For 8 crystals that contain mercury, the densities were calculated with PBE using Quantum ESPRESSO, and the results are collected in the table below. Unlike the other columns, the mean atomic mass is taken from the formula rather than from the calculations.

```
crystal            mean atomic mass (u)  density (g/cm³)
CdHgAsI (R3m)                       129            6.041
Cd5HgSe3S3 (Pm)                      91            5.401
Zn2BeHg2Te5 (R3m)                   118            6.313
Hg6TeSe2S3 (P3m1)                   132            7.365
Hg5Te3Se2 (R3m)                     154            7.436
Cd4Hg2Te5S (P3m1)                   127            6.034
Hg4GeS6 (Cc)                         97            6.389
Zn5Hg3O8 (Pm)                        66            7.681
```

There is no evident trend linking the mean atomic mass to the density across these entries. The highest density in the table belongs to Zn5Hg3O8 (7.681 g/cm³). The lowest density belongs to Cd5HgSe3S3 (5.401 g/cm³).